**Point defects in crystals that contain germanium: calculated gap between filled and empty levels and maximum atomic spin moment**

This table holds the gap between filled and empty levels and maximum atomic spin moment that I calculated for 6 point defects in crystals that contain germanium. The calculations were done with WC in GPAW 26.7.0. The crystal structures were relaxed beforehand with PBEsol.

```
crystal     crystal structure                                     defect  gap between filled and empty levels (eV)  max. spin moment of an atom (μB)
Ge3N4                   I-43d           F interstitial, cell of 29 atoms                                      0.00                              0.05
SiGeO4                 C222_1                 Bi-doped, cell of 24 atoms                                      0.41                              0.17
Si2GeN4                    Cc  N vacancy (site 4 of 4), cell of 27 atoms                                      0.17                              0.20
Si3Ge3N8                   R3                  C-doped, cell of 28 atoms                                      0.82                              0.23
ZrHfTiGeO8                I-4          Li interstitial, cell of 25 atoms                                      0.00                              0.35
Mg2GeSnN4                  Pc                                     25% Cu                                      0.00                              0.47
```

No clear connection between the gap between filled and empty levels and the maximum atomic spin moment shows up in these results. The largest value of maximum atomic spin moment in this set, 0.47 μB, is that of Mg2GeSnN4 with 25% Cu. The smallest, 0.05 μB, is that of the F interstitial in Ge3N4.